Table of minimum direct gaps for crystals that contain sodium

The minimum direct gaps shown here for 11 crystals that contain sodium are calculated values. FLEUR was used, with PBEsol as the method. Prior to these calculations, the structures were relaxed with PBE. Unlike the other columns, the mean atomic mass follows directly from the formula.

| crystal | minimum direct gap (eV) | mean atomic mass (u) |
|---|---|---|
| Na3LiBr4 (P-43m) | 4.149 | 49 |
| Na2BrCl (R-3m) | 4.034 | 40 |
| Na3LiI4 (P-43m) | 3.734 | 73 |
| Cs2NaInCl6 (Fm-3m) | 2.850 | 62 |
| NaYSe2 (R-3m) | 2.713 | 67 |
| Na2TaNbO6 (R-3) | 2.245 | 42 |
| NaLaTi2O6 (P4/mmm) | 2.131 | 35 |
| NaSr3BiO6 (R-3c) | 1.909 | 54 |
| NaBiO3 (R-3) | 1.204 | 56 |
| NaBiSeS (I4_1md) | 0.833 | 86 |
| Na2Mn2AsP (P4mm) | 0.411 | 44 |

For Na3LiBr4, a minimum direct gap of 4.149 eV is calculated, which is the largest in the table. The smallest minimum direct gap is that of Na2Mn2AsP, 0.411 eV. When the minimum direct gap and the mean atomic mass are compared across the table, no consistent relation is found. Among the listed crystals, 3 contain bismuth. Their mean minimum direct gap is 1.315 eV, against 2.783 eV for the others.